### Films with (11-20) faces compared by minimum direct gap and surface energy

Below are 9 films with (11-20) faces with their minimum direct gap and surface energy, all computed with PBEsol using Quantum ESPRESSO.

| crystal | crystal structure | film | minimum direct gap (eV) | surface energy (J/m²) |
|---|---|---|---|---|
| CaLiAlF6(11-20) | P312 | 10.0 Å | 6.3 | 0.737 |
| Zn4TeS3(11-20) | P3m1 | 3.9 Å | 2.9 | 0.287 |
| MgTe(11-20) | wurtzite | 9.1 Å | 2.7 | 0.328 |
| MgHgO2(11-20) | P3m1 | 5.1 Å | 1.7 | 0.664 |
| GaAgO2(11-20) | P3m1 | 4.7 Å | 1.2 | 0.310 |
| Ge4SnTe4S(11-20) | R3m | 4.2 Å | 0.7 | 0.275 |
| CaZn2Sb2(11-20) | P-3m1 | 6.6 Å | 0.7 | 0.582 |
| Sc3C2F(11-20) | P-3m1 | 9.9 Å | 0.5 | 2.143 |
| Al2In3Sb4As(11-20) | R3m | 6.7 Å | 0.3 | 0.491 |

The minimum direct gap ranges from 0.3 eV for Al2In3Sb4As(11-20) to 6.3 eV for CaLiAlF6(11-20). No pattern connecting minimum direct gap and surface energy emerges from this table.